## Films with (11-20) faces: density of states near the Fermi level, work function and surface energy

The table lists the density of states near the Fermi level, work function and surface energy of 8 films with (11-20) faces, calculated with r2SCAN in GPAW 26.7.0.

```
crystal         crystal structure    film  DOS within 0.2 eV of the Fermi level (states/eV per atom)  work function (eV)  surface energy (J/m²)
HfBe2(11-20)               P6/mmm   5.6 Å                                                       0.81                 4.4                   2.67
PtRu(11-20)               WC type   6.9 Å                                                       1.45                 5.0                   2.42
MoB2(11-20)                P6/mmm  10.6 Å                                                       0.48                 5.3                   2.22
Al4CuPt(11-20)               R-3m   4.1 Å                                                       0.54                 4.5                   1.45
MgZr(11-20)                  R-3m   7.6 Å                                                       1.02                 3.4                   1.42
Ag3Pd(11-20)                P-6m2   8.4 Å                                                       0.44                 4.3                   1.22
BaRu2O6(11-20)              P-31m  10.6 Å                                                       0.49                 5.0                   0.54
In2TeSe(11-20)               R-3m   6.4 Å                                                       0.39                 4.6                   0.33
```

The largest work function belongs to MoB2(11-20) (5.3 eV), the smallest work function to MgZr(11-20) (3.4 eV). Across these crystals, work function and density of states near the Fermi level vary without a clear connection.